Calculated formation energy, mean nearest-neighbour distance and density of crystals of space group Cmmm

Each of the 11 crystals of space group Cmmm below appears with its formation energy, mean nearest-neighbour distance and density. The values come from calculations with SevenNet-0 in SevenNet 0.13.0.

| crystal | formation energy (eV/atom) | mean nearest-neighbour distance (Å) | density (g/cm³) |
|---|---|---|---|
| Na2YTe2F | −1.681 | 2.76 | 3.861 |
| Nb2VW3 | −0.162 | 2.68 | 13.286 |
| TaWSi4 | −0.376 | 2.66 | 9.179 |
| LaCdNiSi | −0.514 | 2.58 | 6.734 |
| VFeNi6 | −0.130 | 2.49 | 8.618 |
| MnCo2Ni5 | 0.003 | 2.45 | 8.836 |
| YSc7N8 | −1.912 | 2.25 | 4.484 |
| La3TiAl2O9 | −3.292 | 2.05 | 6.351 |
| Mo5B6 | −0.562 | 2.05 | 8.146 |
| RbKAl2F8 | −3.333 | 2.00 | 3.240 |
| UReB4 | −0.569 | 1.99 | 12.563 |

The density and the formation energy mostly rise together in this table. One exception involves UReB4 and VFeNi6. Although UReB4 has the higher density, with 12.563 g/cm³ against 8.618 g/cm³, its formation energy of −0.569 eV/atom is lower than that of VFeNi6, −0.130 eV/atom. Averaged over the 3 crystals that contain nickel, the formation energy comes to −0.214 eV/atom, compared with −1.486 eV/atom for the rest.